# Computed densities across crystals of space group Cmce

Calculated with r2SCAN in the unnamed code, the densities of 9 crystals of space group Cmce are collected in the table below. Mean atomic mass in the table comes from the chemical formula, not from the calculations.

```
crystal,mean atomic mass (u),density (g/cm³)
F,19,2.2
Mg,24,1.7
Cl,35,2.1
Ge,73,5.9
Sr,88,2.5
In,115,6.6
Hf,178,13.2
W,184,15.9
Pb,207,9.4
```

Of all entries, W has the highest density at 15.9 g/cm³, while Mg has the lowest at 1.7 g/cm³. By and large, density increases along with mean atomic mass across these crystals. One exception: Mg has the higher mean atomic mass (24 u against 19 u for F), yet its density (1.7 g/cm³) is lower than that of F (2.2 g/cm³). Although the atoms of Mg are heavier than those of F, its volume per atom of 23.96 Å³, against 14.25 Å³, makes it the less dense of the two.